For 6 films that contain silver, the electron affinity and band gap were calculated with r2SCAN using the unnamed plane-wave code. The results are given below. The crystal structures had been relaxed beforehand with PBEsol.

```
crystal           crystal structure    film  electron affinity (eV)  band gap (eV)
In2AgAuO4(11-20)              P-6m2   6.6 Å                   4.524           0.16
In2Ag3BiO6(010)                C2/m  15.3 Å                   3.332           1.79
Ag2Te(010)                   P2_1/c   4.4 Å                   3.841           0.52
Ag2O(111)                     Pn-3m   8.2 Å                   4.363           0.77
Na2Ag3Cl5(010)                 C2/m   7.9 Å                   2.961           2.55
AlAgS2(11-20)                  P3m1  15.7 Å                   4.008           2.00
```

The largest electron affinity in the table belongs to In2AgAuO4(11-20), at 4.524 eV. The smallest electron affinity belongs to Na2Ag3Cl5(010), at 2.961 eV. As a rule, though with exceptions, the crystals with a larger electron affinity have a smaller band gap. Ag2O(111) and Ag2Te(010) run against this tendency: Ag2O(111) has the larger electron affinity (4.363 eV against 3.841 eV), yet its band gap is larger (0.77 eV against 0.52 eV).